## Effective hole mass, band gap and volume per atom: values for crystals that contain molybdenum

Calculations with GFN1-xTB in tblite supplied the effective hole mass, band gap and volume per atom shown below for 12 crystals that contain molybdenum.

```json
[
  {"crystal": "WMoSe4", "structure": "P-6m2", "hole mass (mₑ)": 0.68, "band gap (eV)": 1.104, "volume per atom (Å³)": 19.35},
  {"crystal": "W3MoS8", "structure": "Imm2", "hole mass (mₑ)": 0.75, "band gap (eV)": 1.421, "volume per atom (Å³)": 17.16},
  {"crystal": "W3MoS8", "structure": "Pmm2", "hole mass (mₑ)": 0.75, "band gap (eV)": 1.418, "volume per atom (Å³)": 17.16},
  {"crystal": "WMoS4", "structure": "Pm", "hole mass (mₑ)": 0.75, "band gap (eV)": 1.432, "volume per atom (Å³)": 17.18},
  {"crystal": "W3MoSe8", "structure": "Imm2", "hole mass (mₑ)": 0.76, "band gap (eV)": 1.245, "volume per atom (Å³)": 19.04},
  {"crystal": "W3MoSe8", "structure": "P-6m2", "hole mass (mₑ)": 0.80, "band gap (eV)": 1.100, "volume per atom (Å³)": 19.04},
  {"crystal": "WMo4S10", "structure": "Cm", "hole mass (mₑ)": 0.89, "band gap (eV)": 1.192, "volume per atom (Å³)": 17.49},
  {"crystal": "WMoSe3S", "structure": "Cm", "hole mass (mₑ)": 0.94, "band gap (eV)": 1.234, "volume per atom (Å³)": 18.58},
  {"crystal": "WMo3Se8", "structure": "Pmm2", "hole mass (mₑ)": 0.97, "band gap (eV)": 1.105, "volume per atom (Å³)": 19.74},
  {"crystal": "WMo3Se8", "structure": "Imm2", "hole mass (mₑ)": 0.98, "band gap (eV)": 1.106, "volume per atom (Å³)": 19.73},
  {"crystal": "WMoSe4", "structure": "Pmmn", "hole mass (mₑ)": 1.09, "band gap (eV)": 1.262, "volume per atom (Å³)": 19.33},
  {"crystal": "WMoSe4", "structure": "C2/m", "hole mass (mₑ)": 1.12, "band gap (eV)": 1.264, "volume per atom (Å³)": 19.33}
]
```

In this table the largest band gap belongs to WMoS4 (1.432 eV) and the smallest to W3MoSe8 (P-6m2) (1.100 eV). As a rule, though not without exceptions, the crystals whose band gap is larger have the smaller volume per atom. The tendency does not hold for WMoSe4 (C2/m) and WMo4S10. With a band gap of 1.264 eV, WMoSe4 (C2/m) exceeds WMo4S10 (1.192 eV), while its volume per atom of 19.33 Å³ is larger than the 17.49 Å³ of WMo4S10. Crystals that contain selenium, 8 in number, show a mean band gap of 1.177 eV, compared with 1.366 eV for the rest.